Calculations with SevenNet-0 in SevenNet give the formation energy and lattice parameter c shown here. The set holds 9 crystals of space group P6_222. Mean atomic mass needs no calculation. The formula alone gives it.

| crystal | formation energy (eV/atom) | c (Å) | mean atomic mass (u) |
|---|---|---|---|
| CrSi2 | −0.4097 | 6.363 | 36.06 |
| SnO2 | −1.2804 | 6.517 | 50.24 |
| TaGe2 | −0.2564 | 6.810 | 108.74 |
| WSn2 | 0.6484 | 7.187 | 140.42 |
| GeO2 | −1.6116 | 5.920 | 34.88 |
| VSi2 | −0.5051 | 6.391 | 35.70 |
| WSi2 | −0.3769 | 6.635 | 80.00 |
| WAs2 | 0.3083 | 7.364 | 111.23 |
| SiO2 | −2.8344 | 5.588 | 20.03 |

WSn2 has the highest formation energy in the table, at 0.6484 eV/atom. SiO2 has the lowest formation energy, at −2.8344 eV/atom. Mean atomic mass and formation energy tend to move together. Where the mean atomic mass is higher, the formation energy is mostly higher. Take SnO2 and CrSi2. SnO2 has the higher mean atomic mass, 50.24 u against 36.06 u. But its formation energy is lower, −1.2804 eV/atom against −0.4097 eV/atom.